# Calculated mean nearest-neighbour distance, maximum atomic spin moment, degree of spin polarisation near the Fermi level and density of states near the Fermi level for crystals of two elements

This table holds mean nearest-neighbour distance, maximum atomic spin moment, degree of spin polarisation near the Fermi level and density of states near the Fermi level for 10 crystals of two elements, each obtained from r2SCAN calculations run in VASP 6.6.1.

<table>
<tr><th>crystal</th><th>mean nearest-neighbour distance (Å)</th><th>max. spin moment of an atom (μB)</th><th>degree of spin polarisation (%)</th><th>DOS within 0.2 eV of the Fermi level (states/eV per atom)</th></tr>
<tr><td>GaNi3 (Cu3Au type)</td><td>2.5032</td><td>0.35</td><td>62</td><td>0.59</td></tr>
<tr><td>TiAu2 (I4/mmm)</td><td>2.8101</td><td>0.44</td><td>45</td><td>0.46</td></tr>
<tr><td>Ti3Se4 (C2/m)</td><td>2.5868</td><td>1.18</td><td>46</td><td>0.57</td></tr>
<tr><td>CoCu (NiAs type)</td><td>2.4756</td><td>1.91</td><td>46</td><td>0.52</td></tr>
<tr><td>CoAg (R-3m)</td><td>2.6869</td><td>1.99</td><td>50</td><td>0.50</td></tr>
<tr><td>Co2Rh (CdI2 type)</td><td>2.5083</td><td>2.02</td><td>69</td><td>1.05</td></tr>
<tr><td>CoPd (WC type)</td><td>2.6202</td><td>2.11</td><td>73</td><td>0.93</td></tr>
<tr><td>AlFe3 (Fm-3m)</td><td>2.5034</td><td>2.61</td><td>65</td><td>0.95</td></tr>
<tr><td>FeNi3 (I4/mmm)</td><td>2.4716</td><td>3.13</td><td>55</td><td>0.60</td></tr>
<tr><td>CoF3 (R-3c)</td><td>1.9055</td><td>3.25</td><td>100</td><td>0.79</td></tr>
</table>

A higher degree of spin polarisation near the Fermi level tends to go with a higher density of states near the Fermi level in this set. CoF3 and Co2Rh go against this: CoF3 has the higher degree of spin polarisation near the Fermi level (100 % against 69 %), yet its density of states near the Fermi level is lower, 0.79 states/eV per atom against 1.05 states/eV per atom. The density of states near the Fermi level is highest for Co2Rh at 1.05 states/eV per atom and lowest for TiAu2 at 0.46 states/eV per atom.